Change in volume per atom and maximum gap near the Fermi level of point defects in crystals that contain selenium

Here you will find 13 point defects in crystals that contain selenium, each with its change in volume per atom and maximum gap near the Fermi level. None of these values are measured. They come from r2SCAN+rVV10 calculations run in VASP.

```
crystal,crystal structure,defect,change in volume (%),max. gap near the Fermi level (eV)
GeBi4Se7,P-3m1,"Sn-doped, cell of 36 atoms",-0.66,0.21
Ge4TeSeS2,Pm,12.5% Ga,-2.21,0.21
BiSb3Se6,R3m,"Ge-doped, cell of 30 atoms",-2.01,0.22
WSe2,P6_3/mmc,"Cu-doped, cell of 24 atoms",1.48,0.23
Ge4Se3S,Pm,12.5% Ga,-1.56,0.41
Ge3SnTeSe3,Pm,8.33% Sb,-0.02,0.53
SnSe2,CdI2 type,"Mg-doped, cell of 27 atoms",-4.50,0.57
InSe,R3m,"Ir-doped, cell of 28 atoms",-1.15,0.58
SnSeS,P3m1,12.5% Al,-4.41,0.72
ZrSe2,CdI2 type,"La-doped, cell of 27 atoms",2.32,0.73
HfSe2,CdI2 type,"Br-doped, −0.5% biaxial strain in the (0001) plane, cell of 27 atoms",0.36,0.74
HgSe,P3_221,"Pb-doped, cell of 24 atoms",0.52,0.80
HfSeS,Cm,16.7% N,-3.33,1.21
```

Of the crystals listed, La-doped ZrSe2 has the largest change in volume per atom (2.32 %) and Mg-doped SnSe2 the smallest (-4.50 %). Knowing the maximum gap near the Fermi level of a crystal in this table tells you little about its change in volume per atom. SnSeS with 12.5% Al and La-doped ZrSe2 have nearly the same maximum gap near the Fermi level (0.72 eV and 0.73 eV) but clearly different changes in volume per atom: -4.41 % and 2.32 %. If you separate the 4 crystals that contain sulfur from the others, their mean change in volume per atom is -2.88 %, against -0.41 % for the remainder.